We calculated the volume per atom, formation energy and density of 17 crystals that contain indium with PBEsol, using Quantum ESPRESSO, and collected the results in this table. The mean atomic mass is taken from the formula rather than from the calculations.

```
crystal       structure  volume per atom (Å³)  formation energy (eV/atom)  mean atomic mass (u)  density (g/cm³)
Zn4InAs3         P4/mmm                 20.05                     -0.0247                    75              6.2
InNi2Ag           P-6m2                 15.79                      0.0899                    85              8.9
ScAlGaInSe6          R3                 22.60                     -0.8146                    73              5.4
Sc2In          P6_3/mmc                 22.25                     -0.4258                    68              5.1
Y6Sc4GaInN12       C2/m                 12.90                     -1.5400                    44              5.7
KIn3              Fm-3m                 27.47                     -0.0271                    96              5.8
TiIn             P4/mmm                 18.38                     -0.2248                    81              7.3
Sc3AlInN5            Cm                 10.89                     -1.4257                    35              5.3
Y2InPdSn4        P4/mmm                 22.83                     -0.6066                   109              7.9
In5BN6             P3m1                 13.91                      0.0800                    56              6.7
Y2InN3             C2/c                 13.76                     -1.1934                    56              6.7
YSc3InN5           Imm2                 12.09                     -1.5621                    41              5.6
InAuO2         P6_3/mmc                 14.57                     -1.0237                    86              9.8
Cr2In            I4/mmm                 14.08                      0.2684                    73              8.6
Ba2In2O5           Ima2                 16.86                     -2.1049                    65              6.4
YIn3N4             Pmmm                 13.05                     -0.3585                    61              7.8
Ga5InAs5P          P3m1                 23.14                     -0.2818                    72              5.2
```

The mean atomic mass and the volume per atom mostly move together, so a higher mean atomic mass usually means a larger volume per atom. Not every pair fits. The mean atomic mass of InAuO2 is higher than that of Ga5InAs5P (86 u against 72 u), and still the volume per atom of InAuO2 is smaller (14.57 Å³ against 23.14 Å³). The mean volume per atom is 12.77 Å³ across the 6 crystals that contain nitrogen, compared with 19.82 Å³ across the others.